# Results for crystals of space group Pmmm: mean nearest-neighbour distance, maximum zone-centre phonon frequency without LO shift and minimum optical phonon frequency

The table lists mean nearest-neighbour distance, maximum zone-centre phonon frequency without LO shift and minimum optical phonon frequency for 10 crystals of space group Pmmm, calculated with MACE-MPA-0 in MACE.

```
crystal      mean nearest-neighbour distance (Å)  max. phonon at Γ, no LO shift (cm⁻¹)  min. optical phonon at Γ (cm⁻¹)
ScCrH2                                      1.84                                1355.5                            139.8
W3SO12                                      1.82                                 989.2                           -612.8
HfTi2VO8                                    1.98                                 782.5                           -167.4
BaCaZrHfO6                                  2.25                                 779.0                           -140.8
Mn3In2Ru3C2                                 2.18                                 555.5                             78.6
Hf4P3C                                      2.46                                 436.5                             51.7
AlAuPt10P2                                  2.52                                 341.2                             51.1
SiGeSn2Se8                                  2.59                                 222.0                           -123.2
FeNiPt2                                     2.66                                 207.3                             82.0
FePd3                                       2.71                                 200.5                             97.6
```

Where the mean nearest-neighbour distance is larger, the maximum zone-centre phonon frequency without LO shift is usually lower. ScCrH2 and W3SO12 do not follow this tendency. ScCrH2 has the larger mean nearest-neighbour distance (1.84 Å against 1.82 Å), but its maximum zone-centre phonon frequency without LO shift is higher (1355.5 cm⁻¹ against 989.2 cm⁻¹). The 3 crystals that contain oxygen have a mean maximum zone-centre phonon frequency without LO shift of 850.2 cm⁻¹. For the others the mean is 474.1 cm⁻¹. The phonon table lists imaginary frequencies as negative numbers. Any such entry indicates that the structure, in this form, is not stable.